## Calculated maximum gap near the Fermi level, substitution energy and maximum atomic spin moment of point defects in crystals that contain tin

The table lists the maximum gap near the Fermi level, substitution energy and maximum atomic spin moment of 6 point defects in crystals that contain tin, calculated with r2SCAN in VASP 6.6.1.

```
crystal  crystal structure                      defect  max. gap near the Fermi level (eV)  substitution energy (eV)  max. spin moment of an atom (μB)
WSnO5                   C2  Bi-doped, cell of 28 atoms                               0.847                     2.929                              0.23
SnS2                 Fd-3m  Ir-doped, cell of 24 atoms                               1.183                     0.232                              0.38
TiSnS4                 I-4  Al-doped, cell of 30 atoms                               1.341                     1.926                              0.11
CdSnO3                 R-3   N-doped, cell of 40 atoms                               1.348                     4.748                              0.57
Ge2SnO6                 C2  Ag-doped, cell of 36 atoms                               1.633                     7.697                              0.33
GeSn3O8               Immm   N-doped, cell of 24 atoms                               1.643                     4.388                              0.62
```

Of all entries, N-doped GeSn3O8 gave the largest maximum gap near the Fermi level (1.643 eV) and Bi-doped WSnO5 the smallest (0.847 eV). Crystals with a larger maximum gap near the Fermi level mostly had a higher substitution energy as well.

An exception appeared between Ir-doped SnS2 and Bi-doped WSnO5. The maximum gap near the Fermi level was 1.183 eV for Ir-doped SnS2 and 0.847 eV for Bi-doped WSnO5, but the substitution energy was 0.232 eV and 2.929 eV, so the substitution energy of Ir-doped SnS2 was lower. Ag-doped Ge2SnO6 and N-doped GeSn3O8 had nearly the same maximum gap near the Fermi level (1.633 eV and 1.643 eV) but clearly different substitution energies (7.697 eV and 4.388 eV). Each defect was neutral. Its energy was referenced to the pure elements, with which atoms were exchanged.